The following data cover 12 crystals of space group P-6m2. Their densities of states near the Fermi level were calculated with LDA, using Elk 10.4.9. The geometries were taken from an earlier relaxation with rev-vdW-DF2. Mean atomic masses are taken from the formulae and do not come from the calculations.

| crystal | DOS within 0.2 eV of the Fermi level (states/eV per atom) | mean atomic mass (u) |
|---|---|---|
| TaMoTe4 | 0.548 | 131 |
| VWSe4 | 0.390 | 92 |
| RuWP2Cl2 | 0.472 | 70 |
| ReMoS4 | 0.620 | 68 |
| HfReSe2S2 | 0.430 | 98 |
| WMoP2Cl2 | 0.712 | 69 |
| TaMoSe4 | 0.441 | 99 |
| WSnTe4 | 0.371 | 135 |
| TaMoS4 | 0.394 | 68 |
| AlBPN | 0.513 | 21 |
| NbReS4 | 0.749 | 68 |
| WMoBi2I2 | 1.114 | 159 |

No clear pattern links the density of states near the Fermi level to the mean atomic mass in these data. The values of density of states near the Fermi level span the interval between WSnTe4, with 0.371 states/eV per atom, and WMoBi2I2, with 1.114 states/eV per atom.